### Mean nearest-neighbour distance and formation energy for crystals of three elements

We calculated the mean nearest-neighbour distance and formation energy of 7 crystals of three elements with PET-MAD-S 1.6, using UPET. The values are collected below.

```
crystal      structure  mean nearest-neighbour distance (Å)  formation energy (eV/atom)
RbC2N3            Pbcm                               1.4891                     −0.1869
TiZnH6            R-3m                               1.5929                      0.3151
AlB2P3            P3m1                               2.0263                     −0.3186
InIrP     half-Heusler                               2.6242                     −0.1092
La3InN           Pm-3m                               2.7653                     −1.0660
SrZn2Sb2         P-3m1                               2.8338                     −0.6221
Y4As2Se3         P-6m2                               2.8391                     −1.6814
```

The mean nearest-neighbour distance and the formation energy tend to move in opposite directions: where the mean nearest-neighbour distance is larger, the formation energy is usually lower. Compare TiZnH6 and RbC2N3: the mean nearest-neighbour distance of TiZnH6 is larger (1.5929 Å against 1.4891 Å), while its formation energy of 0.3151 eV/atom is higher than the −0.1869 eV/atom of RbC2N3. Close in mean nearest-neighbour distance (2.8338 Å against 2.8391 Å), SrZn2Sb2 and Y4As2Se3 still differ clearly in formation energy (−0.6221 eV/atom against −1.6814 eV/atom).